The density and volume per atom of 18 crystals of space group Cc were calculated with PBE in VASP and are tabulated below. Mean atomic masses derive from the formulas, not from the calculations.

```
crystal     density (g/cm³)  volume per atom (Å³)  mean atomic mass (u)
Cs                     1.90                 116.2                   133
BeCd2Te3               5.51                  31.0                   103
AlIn2As3               4.88                  27.3                    80
Ga3As2P                4.74                  22.8                    65
ZnBe2Se3               4.57                  19.4                    53
ZrC                    5.21                  16.5                    52
Ge3P4                  3.87                  21.0                    49
Ga2S3                  3.43                  22.8                    47
Mg2CdS3                2.96                  24.0                    43
GaAlN2                 4.63                  11.2                    31
TaAlP2SO12             3.52                  13.7                    29
MgS                    2.03                  23.1                    28
ZnBe2O3                4.27                   8.5                    22
LiCl                   2.10                  16.8                    21
AlN                    3.48                   9.8                    20
Al2H                   2.39                  12.7                    18
AlBO2                  2.74                  10.6                    17
LiF                    2.80                   7.7                    13
```

The volume per atom ranges from 7.7 Å³ for LiF to 116.2 Å³ for Cs. In most cases the volume per atom is larger where the mean atomic mass is higher. The tendency does not hold for ZrC and MgS: the mean atomic mass of ZrC is higher (52 u against 28 u), while its volume per atom is smaller (16.5 Å³ against 23.1 Å³).

Volumes obtained with PBE are usually slightly larger than measured ones, which makes the densities slightly too low.